**Computed band gaps of crystals of space group R-3c**

The band gaps of 13 crystals of space group R-3c were calculated with LDA in Quantum ESPRESSO and are gathered in the table that follows. Unlike the other columns, the mean atomic mass comes from the formula alone and not from the calculations.

| crystal | mean atomic mass (u) | band gap (eV) |
|---|---|---|
| Ti2O3 | 29 | 0.00 |
| YCrO3 | 38 | 0.25 |
| NbCuO3 | 41 | 0.38 |
| LiBiO3 | 53 | 0.75 |
| Sr3Te2O9 | 47 | 2.26 |
| LiNbO3 | 30 | 2.62 |
| W2Pb3O9 | 81 | 2.68 |
| Ba3NaSbO6 | 59 | 3.08 |
| LaInO3 | 60 | 3.11 |
| Ca3W2O9 | 45 | 3.23 |
| Sc2O3 | 28 | 4.21 |
| SrCO3 | 30 | 4.76 |
| Al2O3 | 20 | 6.34 |

Across these crystals, knowing the mean atomic mass says little about the band gap. The band gap ranges from 0.00 eV for Ti2O3 to 6.34 eV for Al2O3.